For 15 crystals that contain cobalt, the mean nearest-neighbour distance, density and formation energy were calculated with r2SCAN using VASP, and the values are given below. Unlike the other columns, the mean atomic mass follows directly from the formula.

| crystal | mean nearest-neighbour distance (Å) | mean atomic mass (u) | density (g/cm³) | formation energy (eV/atom) |
|---|---|---|---|---|
| CoAuSn2 (P3m1) | 2.597 | 123.33 | 10.54 | −0.0267 |
| CoPt3Si4 (Pm) | 2.354 | 94.56 | 11.12 | −0.6511 |
| AlCoCuIr (P3m1) | 2.514 | 85.42 | 11.10 | −0.0721 |
| Fe12CoNiPt2 (I4/mmm) | 2.494 | 73.62 | 9.95 | −0.1350 |
| Ti2Co3PtSi2 (Pm) | 2.373 | 65.47 | 8.50 | −0.3848 |
| CoNi2Pd3Si3 (P3m1) | 2.309 | 64.43 | 7.62 | −0.2227 |
| TiNbCo4 (R-3m) | 2.443 | 62.75 | 8.59 | −0.0809 |
| CoIrSi4 (P4/mmm) | 2.330 | 60.58 | 7.29 | −0.4682 |
| CoNi2PdSi2Ge2 (Pmm2) | 2.356 | 60.52 | 7.88 | −0.2434 |
| ZnCo6P4 (P-6m2) | 2.250 | 49.35 | 7.45 | −0.4308 |
| Co3S4 (Fd-3m) | 2.157 | 43.58 | 5.12 | −0.4969 |
| CoSi (P2_13) | 2.294 | 43.51 | 6.86 | −0.5054 |
| CoNiRuSi6 (I4mm) | 2.319 | 43.02 | 5.35 | −0.3694 |
| Co4NiSi10 (Immm) | 2.290 | 38.35 | 5.08 | −0.4287 |
| CoNiSi4 (Pmmn) | 2.290 | 38.33 | 5.04 | −0.4301 |

Of all entries, CoAuSn2 has the highest formation energy, at −0.0267 eV/atom, while CoPt3Si4 has the lowest, at −0.6511 eV/atom. A tendency is seen for the formation energy to rise with the mean nearest-neighbour distance: a larger mean nearest-neighbour distance mostly goes with a higher formation energy. One exception is given by CoPt3Si4, whose mean nearest-neighbour distance (2.354 Å) is larger than that of Co4NiSi10 (2.290 Å) while its formation energy (−0.6511 eV/atom) is lower than that of Co4NiSi10 (−0.4287 eV/atom). For the 9 entries that contain silicon, the mean formation energy comes to −0.4115 eV/atom. The other entries give a mean of −0.2071 eV/atom. A clear difference in formation energy is found between CoPt3Si4 (−0.6511 eV/atom) and CoNi2PdSi2Ge2 (−0.2434 eV/atom), despite a nearly identical mean nearest-neighbour distance of 2.354 Å and 2.356 Å.